Below, the elastic constant C13, lattice parameter a and transverse speed of sound are listed for 11 crystals of space group R3. These values were obtained from calculations with SevenNet-l3i5+D3(BJ) in SevenNet.

```
crystal     C13 (GPa)  a (Å)  transverse speed of sound (km/s)
YAl3O6           99.4  5.035                              4.68
Mg2TiGeO6        94.9  5.039                              4.39
NaLiNbSbO6       98.9  5.348                              4.05
ScGa2InO6       101.2  5.251                              3.42
HfTiZn2O6       133.2  5.212                              3.19
Na2TaNbO6        75.8  5.519                              3.08
HfZn2SnO6       118.2  5.316                              3.08
La3ScO6          73.9  5.993                              2.74
MgZn5O6         100.6  5.658                              2.72
HfZn2PbO6       106.5  5.390                              2.59
LiTaNbAgO6       38.2  5.352                              1.91
```

Where the lattice parameter a is larger, the transverse speed of sound is mostly lower. Against this tendency, La3ScO6 has a larger lattice parameter a than LiTaNbAgO6 (5.993 Å against 5.352 Å) and still a higher transverse speed of sound (2.74 km/s against 1.91 km/s). The highest transverse speed of sound in the table is found for YAl3O6 (4.68 km/s), and the lowest for LiTaNbAgO6 (1.91 km/s).